This table covers 12 crystals that contain tin. For each crystal it gives the maximum zone-centre phonon frequency without LO shift, minimum optical phonon frequency and density. The values come from calculations with PET-OMat-S, run in UPET.

| crystal | max. phonon at Γ, no LO shift (cm⁻¹) | min. optical phonon at Γ (cm⁻¹) | density (g/cm³) |
|---|---|---|---|
| CuAu2Sn (Heusler) | 113 | 71 | 13.103 |
| AuSnBi (P3m1) | 125 | 74 | 10.555 |
| HgSn2Se3 (P-3m1) | 162 | -38 | 6.979 |
| Cd3Pt3SnSb (Pm) | 183 | 42 | 11.369 |
| GeSn2Pb3 (P3m1) | 185 | 18 | 6.796 |
| CuPd5Sn2 (Pmm2) | 198 | 65 | 10.740 |
| NiAuSn2 (R3) | 225 | 50 | 10.038 |
| Fe7Sn4 (P-6m2) | 257 | -91 | 8.349 |
| Si3Sn4Pb (Pmm2) | 352 | 30 | 5.201 |
| Si3Ge3SnC (R3m) | 543 | 77 | 4.476 |
| SnO2 (P4_2/nmc) | 685 | 50 | 6.997 |
| SiSn2C3 (Cm) | 1410 | -45 | 4.799 |

In most cases, the crystal with the higher maximum zone-centre phonon frequency without LO shift has the lower density. CuPd5Sn2 and HgSn2Se3 go against this tendency. The maximum zone-centre phonon frequency without LO shift of CuPd5Sn2 is higher, at 198 cm⁻¹ against 162 cm⁻¹. Yet its density is higher, at 10.740 g/cm³ against 6.979 g/cm³. Cd3Pt3SnSb and GeSn2Pb3 have nearly the same maximum zone-centre phonon frequency without LO shift, 183 cm⁻¹ and 185 cm⁻¹. Their density differs clearly, with 11.369 g/cm³ against 6.796 g/cm³. 3 crystals in the table contain silicon. Their mean density is 4.825 g/cm³. The mean for the other crystals is 9.436 g/cm³. A negative number in the phonon table does not describe a real vibration. It stands for an imaginary frequency. An imaginary frequency indicates that this form of the structure is not stable.